Table of outward shift of the neighbours, defect formation energy and maximum shift of a host atom for point defects in crystals that contain hydrogen

Below are the outward shift of the neighbours, defect formation energy and maximum shift of a host atom of 7 point defects in crystals that contain hydrogen. All values were calculated with MACE-MPA-0+D3(BJ) using MACE.

```
crystal,crystal structure,defect,mean outward shift of neighbours (Å),defect formation energy (eV),max. shift of a host atom (Å)
Si3H,–,"H vacancy, sheet, cell of 31 atoms",-0.1,0.9,0.1
MgH2,Pbcn,"H vacancy, cell of 23 atoms",0.0,1.2,0.0
CdGeH2O4,Pm,"H vacancy (site 2 of 2), cell of 31 atoms",0.1,2.0,0.2
CdH2O2,P-3m1,"O vacancy, −1.6% biaxial strain in the (0001) plane, cell of 44 atoms",-1.2,3.8,1.2
Mg3H4O5,P-3m1,"O vacancy (site 2 of 3), cell of 47 atoms",-1.0,4.5,1.0
BaP2H4O4,Ccce,"O vacancy, cell of 43 atoms",-0.2,4.6,0.3
Al5HO8,P6_3mc,"O vacancy (site 3 of 4), cell of 27 atoms",-0.1,7.9,0.1
```

The outward shift of the neighbours is largest for the H vacancy in CdGeH2O4 and smallest for the O vacancy in CdH2O2, with values of 0.1 Å and −1.2 Å. Where the maximum shift of a host atom is larger, the outward shift of the neighbours is usually smaller. A case that breaks the pattern is the H vacancy in CdGeH2O4 next to the H vacancy in Si3H. Its maximum shift of a host atom is larger, 0.2 Å compared with 0.1 Å, and still its outward shift of the neighbours is larger, 0.1 Å compared with −0.1 Å. All defects here are neutral. Their energies refer to atoms exchanged with the pure elements.